Results for crystals of space group R32: shear modulus, bulk modulus and formation energy

Below are 13 crystals of space group R32. For each, the shear modulus, bulk modulus and formation energy were calculated. The calculations used MACE-MPA-0 in MACE 0.3.16.

| crystal | shear modulus (GPa) | bulk modulus (GPa) | formation energy (eV/atom) |
|---|---|---|---|
| BaSc2B2O7 | 18.9 | 74 | −3.129 |
| AlGaSe3 | 23.1 | 67 | −0.571 |
| AlInS3 | 29.8 | 83 | −0.734 |
| LiCuBi2O6 | 33.3 | 80 | −1.127 |
| AlGaS3 | 33.6 | 91 | −0.738 |
| ZnCdC2O6 | 38.6 | 103 | −1.548 |
| Ni5Sn | 61.9 | 172 | −0.062 |
| AlInO3 | 86.4 | 186 | −2.356 |
| ZrHf2S3 | 96.3 | 169 | −1.491 |
| Ta3C2N | 98.0 | 313 | −0.501 |
| Nb3Cr3Si2 | 99.0 | 209 | −0.288 |
| AlGaO3 | 116.8 | 223 | −2.573 |
| IrRu5 | 224.2 | 377 | −0.033 |

The bulk modulus is highest for IrRu5 and lowest for AlGaSe3. The values are 377 GPa and 67 GPa. Where the bulk modulus is higher, the shear modulus is mostly higher too. Check BaSc2B2O7 and AlGaSe3 for yourself. BaSc2B2O7 has the higher bulk modulus (74 GPa, against 67 GPa for AlGaSe3), yet its shear modulus (18.9 GPa) is lower than that of AlGaSe3 (23.1 GPa).